Computed mean nearest-neighbour distance and density across crystals that contain antimony

Below are 13 crystals that contain antimony with their mean nearest-neighbour distance and density, as calculated in VASP with PBEsol. The mean atomic mass is simply derived from the formula, so it does not depend on the calculations.

| crystal | mean nearest-neighbour distance (Å) | density (g/cm³) | mean atomic mass (u) |
|---|---|---|---|
| RuSb2 (Pnnm) | 2.6148 | 9.083 | 114.9 |
| Ca3Au3SbAsP (P-6) | 2.7341 | 8.280 | 104.3 |
| RuSbS (P2_1/c) | 2.4022 | 7.815 | 85.0 |
| EuZnSb (P6_3/mmc) | 2.8292 | 7.724 | 113.0 |
| BeAgSb (P6_3mc) | 2.4614 | 6.896 | 79.5 |
| LaZn2SbO6 (R-3) | 2.0351 | 6.004 | 48.7 |
| Cu3SbSe4 (I-42m) | 2.4074 | 5.875 | 78.5 |
| Ga2SbBr (R-3m) | 2.8605 | 5.661 | 85.3 |
| Ga2In2SbAs3 (Cm) | 2.5314 | 5.548 | 89.5 |
| Sb2PIO (P4/nmm) | 2.5812 | 5.429 | 83.5 |
| Ga5SbAs6 (P31m) | 2.4698 | 5.253 | 76.7 |
| Al2GaInSbAs5 (Cm) | 2.4975 | 4.866 | 73.5 |
| Al8Sb4AsP3 (R3m) | 2.4610 | 3.619 | 54.4 |

The mean nearest-neighbour distance ranges from 2.0351 Å for LaZn2SbO6 up to 2.8605 Å for Ga2SbBr. On the whole, the mean atomic mass and the mean nearest-neighbour distance go up together: a higher mean atomic mass tends to come with a larger mean nearest-neighbour distance. RuSbS and Al2GaInSbAs5 do not follow this. The mean atomic mass of RuSbS is higher (85.0 u versus 73.5 u), but its mean nearest-neighbour distance of 2.4022 Å is smaller than the 2.4975 Å of Al2GaInSbAs5.